# Results for crystals that contain oxygen: minimum direct gaps

Below are minimum direct gaps for 16 crystals that contain oxygen. These are calculated values, obtained with PBEsol in Quantum ESPRESSO 7.5. The geometries used here come from a prior PBE relaxation. The atomic mass column is taken from the formula. It was not calculated.

| crystal | structure | minimum direct gap (eV) | mean atomic mass (u) |
|---|---|---|---|
| SiO2 | P3_121 | 5.9 | 20.0 |
| Na2WO4 | spinel | 4.8 | 42.0 |
| SrHfO3 | I4/mcm | 4.1 | 62.8 |
| Zr3HfO8 | P-4m2 | 4.1 | 48.3 |
| SrZrAl2O6 | R32 | 3.5 | 32.9 |
| La4Ti3O12 | R-3 | 3.0 | 46.9 |
| PbZrO3 | Amm2 | 2.8 | 69.3 |
| SrZr3Pb2O9 | P4/mmm | 2.7 | 61.3 |
| Bi2SiO5 | Cmc2_1 | 2.6 | 65.8 |
| MgZnO2 | P4/mmm | 2.6 | 30.4 |
| KLaTi2O6 | Amm2 | 2.5 | 37.0 |
| SnSiO4 | Pmma | 2.1 | 35.1 |
| HfTi3O8 | Pmmm | 1.8 | 37.5 |
| Si2GeSnO8 | Pmmm | 1.8 | 31.3 |
| Cd2ClOF | Cmme | 0.9 | 59.1 |
| SnO2 | Pa-3 | 0.6 | 50.2 |

SiO2 and SnO2 mark the two ends of the minimum direct gap range. The value is 5.9 eV for SiO2 and 0.6 eV for SnO2. The mean atomic mass does not follow the minimum direct gap in any clear way in these data.